## Crystals of space group Amm2, calculated minimum direct gaps

Calculated values (PBE, GPAW) of the minimum direct gaps are tabulated for 14 crystals of space group Amm2. The mean atomic mass requires no calculation beyond the formula.

```
crystal,minimum direct gap (eV),mean atomic mass (u)
ZrHf2GeO8,2.5,54.07
Ba2ScNbO6,1.9,50.85
ZrHf2SiO8,3.7,50.36
TiPbS3,1.1,70.25
KScHf2O6,3.6,53.70
Ta3VO10,1.9,53.84
NaYZr2O6,3.9,39.03
Ba3ZrHfSnO9,3.9,62.96
NaLaHf2O6,4.0,61.49
MoTeSO9,0.4,33.30
LaTaPb2O6,2.8,83.03
NaScZr2O6,3.7,34.64
Ba3HfTi2O9,2.5,55.35
NaLaZr2O6,3.8,44.03
```

Minimum direct gap: maximum for NaLaHf2O6 (4.0 eV), minimum for MoTeSO9 (0.4 eV). Sorting by the mean atomic mass gives no clear ordering of the minimum direct gap. Split by whether they contain sodium, the crystals give mean minimum direct gaps of 3.9 eV (4 crystals) and 2.4 eV (the rest).